Listed here are the density, mean nearest-neighbour distance and band gap of 10 crystals that contain cadmium, as obtained from PBE calculations run in GPAW 26.7.0. The mean atomic mass column needs no calculation, since it follows from the formula alone.

```
crystal      structure  density (g/cm³)  mean atomic mass (u)  mean nearest-neighbour distance (Å)  band gap (eV)
Cd2TeS          P4/mmm             6.45                  96.1                               2.9145          0.000
ZnCd           WC type             7.74                  88.9                               2.9007          0.000
Ca2CdPd           Amm2             4.59                  74.7                               2.9993          0.000
CdAg           WC type             9.40                 110.1                               2.9714          0.000
MgZn2Cd3O6          Cm             5.67                  49.0                               2.0640          0.368
CdPbS2             R3m             5.21                  95.9                               2.6377          1.380
Mg3Cd3Se4S2         Cm             4.07                  65.8                               2.5408          1.501
Ca2ZnCdO4        P-42m             4.18                  40.2                               2.1127          1.536
MgZnCdS3          P3m1             3.59                  49.7                               2.4269          1.618
MgCd2S3           Imm2             3.84                  57.6                               2.4976          1.689
```

There is a tendency for the density to be lower when the band gap is larger. The tendency does not hold for MgZn2Cd3O6 and Ca2CdPd. With 0.368 eV against 0.000 eV, MgZn2Cd3O6 has the larger band gap, but with 5.67 g/cm³ against 4.59 g/cm³, its density is higher. The highest density in the table belongs to CdAg, at 9.40 g/cm³. The lowest belongs to MgZnCdS3, at 3.59 g/cm³. The 4 crystals that contain magnesium have a mean density of 4.29 g/cm³. For the others, the mean is 6.26 g/cm³.